# Outward shift of the neighbours and maximum shift of a host atom of point defects in crystals that contain germanium

Calculations with Tersoff in LAMMPS gave the outward shift of the neighbours and maximum shift of a host atom of the 9 point defects in crystals that contain germanium listed here.

```
crystal	crystal structure	defect	mean outward shift of neighbours (Å)	max. shift of a host atom (Å)
SiGe	Cm	Si-on-Ge antisite (site 3 of 5), cell of 30 atoms	-0.03	0.03
Si2Ge	P3m1	Si-on-Ge antisite (site 2 of 4), cell of 48 atoms	-0.03	0.04
Si7Ge3	R3m	Si-on-Ge antisite (next to 4 Ge), cell of 40 atoms	-0.03	0.03
SiGe3	P3m1	Si-on-Ge antisite (site 6 of 6), cell of 32 atoms	-0.03	0.03
SiGe5	P3m1	Ge-on-Si antisite, cell of 24 atoms	0.03	0.03
Ge	diamond	Ge vacancy, cell of 53 atoms	0.11	0.11
SiGe13	R3m	Ge vacancy (site 2 of 13), cell of 41 atoms	0.12	0.13
Si11Ge3	Cm	Si vacancy (site 9 of 11), cell of 55 atoms	0.19	0.26
Si4Ge	Imm2	Si vacancy (site 2 of 5), cell of 29 atoms	0.21	0.21
```

Crystals with a larger maximum shift of a host atom mostly had a larger outward shift of the neighbours as well. The Si-on-Ge antisite in Si2Ge was an exception when compared with the Ge-on-Si antisite in SiGe5. Its maximum shift of a host atom was larger, 0.04 Å against 0.03 Å, and yet its outward shift of the neighbours was smaller, -0.03 Å against 0.03 Å.